Density, formation energy and lattice parameter a of crystals of space group P4/mmm that contain carbon

This data set holds 11 crystals of space group P4/mmm that contain carbon with their density, formation energy and lattice parameter a, all calculated with PBE using Quantum ESPRESSO 7.5.

| crystal | density (g/cm³) | formation energy (eV/atom) | a (Å) |
|---|---|---|---|
| TaNbCN | 11.322 | −0.7837 | 3.14 |
| TiWCN | 10.607 | −0.5850 | 3.07 |
| HfNbC2 | 10.334 | −0.8041 | 3.23 |
| ScZrRu6C2 | 9.345 | −0.3373 | 4.08 |
| FeCo2SnC | 8.805 | 0.0357 | 3.84 |
| Ga3Ni9C | 8.481 | −0.2265 | 3.72 |
| Mn2Cr2C | 7.140 | 0.0805 | 3.72 |
| Al3Ni9C | 7.121 | −0.3508 | 3.71 |
| TiVC2 | 5.352 | −0.6864 | 3.00 |
| Ti4CN3 | 5.243 | −1.5479 | 3.02 |
| V2PC | 5.226 | −0.1507 | 3.20 |

The lattice parameter a ranged from 3.00 Å for TiVC2 to 4.08 Å for ScZrRu6C2. In most pairs of crystals, the one with the higher formation energy also had the larger lattice parameter a. An example that did not follow was TiWCN against HfNbC2. The formation energy was −0.5850 eV/atom for TiWCN and −0.8041 eV/atom for HfNbC2, yet the lattice parameter a of TiWCN (3.07 Å) was smaller than that of HfNbC2 (3.23 Å). The 3 crystals that contain titanium averaged 3.03 Å in lattice parameter a, while all other crystals averaged 3.58 Å. The densities here were calculated with PBE, which usually gives slightly larger volumes than measured and therefore slightly low densities.